## The formation energy, mean nearest-neighbour distance and elastic constant C11 of crystals of space group P-6m2 that contain tungsten

The table below gives the formation energy, mean nearest-neighbour distance and elastic constant C11 of 11 crystals of space group P-6m2 that contain tungsten, calculated with r2SCAN in the unnamed code.

| crystal | formation energy (eV/atom) | mean nearest-neighbour distance (Å) | C11 (GPa) |
|---|---|---|---|
| VWN2 | −0.83 | 2.117 | 693.6 |
| VW3N4 | −0.49 | 2.146 | 681.9 |
| W2MoN3 | −0.26 | 2.163 | 665.3 |
| WMo2C3 | −0.22 | 2.194 | 674.0 |
| NbW2C3 | −0.24 | 2.201 | 620.3 |
| NbAlWC | −0.33 | 2.308 | 360.3 |
| W2SiB | −0.01 | 2.339 | 306.3 |
| TiCo6W | −0.01 | 2.443 | 476.8 |
| NbCo6W | 0.04 | 2.460 | 487.4 |
| TaCo6W | 0.02 | 2.460 | 501.1 |
| W2SiGe | 0.10 | 2.521 | 295.8 |

The highest elastic constant C11 in the table belongs to VWN2, at 693.6 GPa, and the lowest to W2SiGe, at 295.8 GPa. A higher elastic constant C11 usually goes with a smaller mean nearest-neighbour distance in this table. This is a tendency, and it has exceptions. The tendency does not hold everywhere. Take TaCo6W and NbAlWC: TaCo6W has the higher elastic constant C11, 501.1 GPa against 360.3 GPa, but its mean nearest-neighbour distance of 2.460 Å is larger than the 2.308 Å of NbAlWC. NbCo6W and W2SiB form another exception. NbCo6W has the higher elastic constant C11 (487.4 GPa against 306.3 GPa), yet its mean nearest-neighbour distance is larger, with 2.460 Å compared with 2.339 Å for W2SiB.